Calculated values: density of states near the Fermi level and net spin moment per atom of crystals that contain oxygen

Listed here are the density of states near the Fermi level and net spin moment per atom of 11 crystals that contain oxygen. Each value was computed with PW91 in FLEUR MaX-R8.1. The crystal structures used here were relaxed beforehand with PBE.

```
crystal           structure  DOS within 0.2 eV of the Fermi level (states/eV per atom)  net moment per atom (μB)
VWO4                   Cmmm                                                        0.4                       0.4
CaRuO3     cubic perovskite                                                        0.4                       0.4
VO2                  rutile                                                        0.5                       0.3
BaRuO3     cubic perovskite                                                        0.5                       0.4
TiFeO3                 Cmcm                                                        0.4                       0.8
RuBiO3     cubic perovskite                                                        0.7                       0.2
BiFeO3     cubic perovskite                                                        0.5                       0.6
NiAgO2             P6_3/mmc                                                        0.5                       0.2
TiBiO3     cubic perovskite                                                        0.5                       0.0
Ba2RuSnO6            P4/mmm                                                        0.3                       0.2
SrVO3      cubic perovskite                                                        0.3                       0.1
```

The net spin moment per atom ranges from 0.0 μB for TiBiO3 to 0.8 μB for TiFeO3. No clear link between density of states near the Fermi level and net spin moment per atom appears in these data.